## Computed maximum zone-centre phonon frequency without LO shift, elastic constant C44, elastic constant C12 and shear modulus across crystals that contain iodine

Here you will find 14 crystals that contain iodine together with their maximum zone-centre phonon frequency without LO shift, elastic constant C44, elastic constant C12 and shear modulus. Every value comes from a PET-MAD-S 1.6+D3(BJ) calculation run in UPET 0.3.1.

| crystal | structure | max. phonon at Γ, no LO shift (cm⁻¹) | C44 (GPa) | C12 (GPa) | shear modulus (GPa) |
|---|---|---|---|---|---|
| Ca4CI4 | I4/mmm | 360.09 | 29.6 | 26.17 | 23 |
| BiSbI6 | R3 | 153.98 | 6.2 | 6.96 | 7 |
| ZrPI | P3m1 | 305.67 | 10.9 | 23.58 | 21 |
| MgScS2I | I-4m2 | 369.42 | 16.5 | 39.50 | 17 |
| BiSbI6 | P312 | 154.06 | 4.0 | 7.22 | 6 |
| SbAsI6 | R3 | 185.39 | 7.2 | 7.23 | 9 |
| ZnCdAsI | P3m1 | 256.34 | 8.5 | 30.02 | 16 |
| YSbI6 | R3 | 174.66 | 4.5 | 7.35 | 6 |
| PTeI | P3m1 | 323.41 | 11.5 | 20.88 | 16 |
| CdHgI4 | P-4m2 | 162.73 | 7.0 | 5.41 | 6 |
| ScSbI6 | R3 | 208.89 | 5.3 | 7.20 | 8 |
| Ag4I3Cl | Pm-3m | 128.51 | 9.0 | 28.86 | 12 |
| MgScSe2I | I-4m2 | 295.38 | 13.3 | 27.94 | 15 |
| InSbI6 | R3 | 170.79 | 6.6 | 7.82 | 9 |

If you split the table, the 6 crystals that contain antimony come to a mean shear modulus of 8 GPa, compared with 16 GPa for the rest. As a rule of thumb for this set, the higher the shear modulus, the higher the elastic constant C44, with some exceptions. One exception is ScSbI6. Its shear modulus is higher than that of CdHgI4 (8 GPa against 6 GPa), yet its elastic constant C44 is lower (5.3 GPa against 7.0 GPa).